### Results for change in volume per atom and distance to the site's neighbours of point defects in crystals that contain selenium

In the table that follows, 15 point defects in crystals that contain selenium are listed together with their change in volume per atom and distance to the site's neighbours, as calculated with MACE-MPA-0 in MACE.

```
crystal      crystal structure                                                              defect  change in volume (%)  mean distance to neighbours (Å)
Zn2SeS                    P3m1  Mg-doped, +3% biaxial strain in the (0001) plane, cell of 36 atoms                 0.171                           2.5376
LuYSe2F2                  R-3m                                          Zr-doped, cell of 24 atoms                -2.050                           2.7345
HgCdSe2                 Pmn2_1                                                            6.25% Bi                 1.522                           2.8439
PbSe                 rock salt                                                            12.5% Ag                -4.030                           2.9926
Mg2Hg2TeSe3               P3m1                                          Sb-doped, cell of 32 atoms                 0.209                           2.7427
Al2GaInSe6                  Cm                                                              25% Ge                 0.754                           2.4773
Zn2GaCuSe4                 R3m                    12.5% Al, +1% biaxial strain in the (0001) plane                 0.772                           2.4560
CdSe                  wurtzite                                          Fe-doped, cell of 36 atoms                -1.577                           2.4963
CdCu2GeSe4               I-42m                                          Hg-doped, cell of 32 atoms                 2.760                           2.6992
Zn5HgTe4Se2               P3m1                                                              25% Sb                -0.571                           2.6990
PdSe2                     Pa-3                                          Br-doped, cell of 24 atoms                 1.002                           2.7402
Sn4Se3S5                   R3m                                                              25% Sb                 0.462                           2.6796
Zn6SeS5                   P3m1                                          As-doped, cell of 48 atoms                 0.845                           2.3865
Zn3Cd3SeS5                P3m1                                          Bi-doped, cell of 36 atoms                 2.106                           2.8073
ZnHgSe2                    R3m                      25% Ga, −1% biaxial strain in the (0001) plane                -0.027                           2.5518
```

Within this set of crystals, the change in volume per atom shows no evident dependence on the distance to the site's neighbours.